Table of crystals of space group P-6m2 with their density and mean nearest-neighbour distance

For 12 crystals of space group P-6m2, the table gives the density and mean nearest-neighbour distance that PBE calculations in CP2K yield. The formula alone fixes the mean atomic mass, so this column does not depend on the calculations.

```
crystal	density (g/cm³)	mean atomic mass (u)	mean nearest-neighbour distance (Å)
Al2GaInO6	4.90	33.45	2.00
InAlN2	5.36	42.45	2.07
V4P2O	5.07	40.24	2.11
HfWN2	14.70	97.59	2.20
Ta2NbWC4	12.64	85.84	2.23
Nb4P2O	6.68	64.22	2.29
Zr2SiO3	5.21	43.09	2.30
ScNi6AsP3	6.76	51.36	2.33
Mg2Cu4SiSn	5.88	56.20	2.47
Mn2SbAs	6.68	76.64	2.66
Pt2SnBi	13.22	179.46	2.79
Ca2SbBr	3.02	70.45	3.08
```

Of all entries, HfWN2 has the highest density, at 14.70 g/cm³, and Ca2SbBr the lowest density, at 3.02 g/cm³. When we move to crystals whose mean atomic mass is higher, the density mostly becomes higher too. The tendency does not hold for Ca2SbBr and InAlN2. Although Ca2SbBr has a higher mean atomic mass (70.45 u against 42.45 u), its density is lower than that of InAlN2 (3.02 g/cm³ against 5.36 g/cm³). More room per atom explains the lower density of Ca2SbBr: each atom occupies 38.7 Å³, against 13.1 Å³ in InAlN2. This difference exceeds the effect of its heavier atoms.